Listed are 9 films that contain antimony with their surface energy, work function and band gap, as calculated in Quantum ESPRESSO 7.5 with PBE.

| crystal | crystal structure | film | surface energy (J/m²) | work function (eV) | band gap (eV) |
|---|---|---|---|---|---|
| Ga2SbP(11-20) | R-3m | 3.7 Å | 0.373 | 4.85 | 0.00 |
| PdSbS(001) | P2_13 | 9.4 Å | 0.420 | 4.76 | 0.00 |
| MnSb4(110) | C2/m | 7.9 Å | 0.621 | 4.55 | 0.00 |
| RuSb2(100) | Pnnm | 12.0 Å | 1.599 | 4.54 | 0.00 |
| Ni3Sn2Sb2(001) | C2/m | 15.6 Å | 0.662 | 4.40 | 0.00 |
| InSb(100) | I-4m2 | 14.9 Å | 0.339 | 4.32 | 0.00 |
| In6Sb5P(10-10) | P-3m1 | 3.7 Å | 0.337 | 4.29 | 0.00 |
| NiAuSb2(11-20) | P-3m1 | 4.2 Å | 0.519 | 4.09 | 0.00 |
| CaZrSb2(11-20) | R-3m | 6.3 Å | 0.889 | 3.98 | 0.00 |

Across these crystals, the surface energy showed no clear dependence on the work function. The work function was almost equal for MnSb4(110) and RuSb2(100), at 4.55 eV and 4.54 eV, while the surface energy differed clearly, at 0.621 J/m² and 1.599 J/m². The highest surface energy was found for RuSb2(100), at 1.599 J/m². The lowest surface energy was that of In6Sb5P(10-10), at 0.337 J/m².